Calculated elastic constant C33, Young's modulus, longitudinal speed of sound and transverse speed of sound for crystals that contain sulfur

The elastic constant C33, Young's modulus, longitudinal speed of sound and transverse speed of sound tabulated here were calculated for 7 crystals that contain sulfur. The calculations used SevenNet-l3i5 and were run in SevenNet 0.13.0.

```
crystal	C33 (GPa)	Young's modulus (GPa)	longitudinal speed of sound (km/s)	transverse speed of sound (km/s)
NbSF2 (P4/mmm)	319	103	6.69	3.43
BaCaW2S6 (P4/mmm)	125	66	4.80	2.08
Y4As2S3 (P-6m2)	120	62	4.81	2.32
ZnHgS2 (P3m1)	110	51	3.74	1.80
La2HS2F (P-6m2)	99	95	4.92	2.63
Mn4SeS3 (P3m1)	85	38	4.90	1.96
Hg4Te2SeS (P4/mmm)	66	38	2.72	1.22
```

- There is a general tendency for the Young's modulus to be higher where the elastic constant C33 is higher, although the pattern is not strict.
- Y4As2S3 and La2HS2F illustrate an exception: the elastic constant C33 of Y4As2S3 (120 GPa) is higher than that of La2HS2F (99 GPa), but the Young's modulus of Y4As2S3 (62 GPa) is lower than that of La2HS2F (95 GPa).
- At 319 GPa, the elastic constant C33 of NbSF2 exceeds that of every other entry, and at 66 GPa, the elastic constant C33 of Hg4Te2SeS is below all the rest.